This section reports the minimum direct gap, transverse speed of sound and bulk modulus of 7 crystals with the rock-salt structure. The values were computed at the rev-vdW-DF2 level using CP2K 2026.2.

\begin{tabular}{lrrr}
\hline
crystal & minimum direct gap (eV) & transverse speed of sound (km/s) & bulk modulus (GPa) \\
\hline
CsF & 5.6 & 1.61 & 25 \\
RbF & 5.6 & 1.99 & 28 \\
KF & 6.0 & 2.73 & 33 \\
CaTe & 2.6 & 2.43 & 39 \\
NaF & 6.2 & 3.41 & 42 \\
CaO & 4.1 & 4.88 & 110 \\
AlN & 5.5 & 7.41 & 248 \\
\hline
\end{tabular}

The bulk modulus ranges from 25 GPa for CsF to 248 GPa for AlN. Crystals with a higher bulk modulus tend to have a higher transverse speed of sound as well. CaTe and KF run against this tendency. CaTe has the higher bulk modulus (39 GPa against 33 GPa), yet its transverse speed of sound is lower (2.43 km/s against 2.73 km/s).